The band gaps shown below were computed for 9 crystals that contain oxygen using PBE in FLEUR. The crystal structures entering these calculations had been relaxed with LDA in a prior step. The column for mean atomic mass is derived from the chemical formula rather than from the calculations.

```
crystal,mean atomic mass (u),band gap (eV)
Hf2TiTaO8 (Pmmm),59.48,0.000
Sr2TiRuO6 (P4/mmm),42.02,0.000
VO (rock salt),33.47,0.000
NbO2 (rutile),41.63,0.000
MgZnO2 (P4/mmm),30.42,1.836
Ca2ZrPbO6 (P4/mmm),47.46,2.331
Hf3TiO8 (Cmmm),59.28,2.751
SrO (rock salt),51.81,3.286
SiGeO4 (Cmmm),27.45,3.400
```

Within this table, the band gap and the mean atomic mass show no clear relation to each other.

Calculations with PBE generally underestimate band gaps relative to measurement.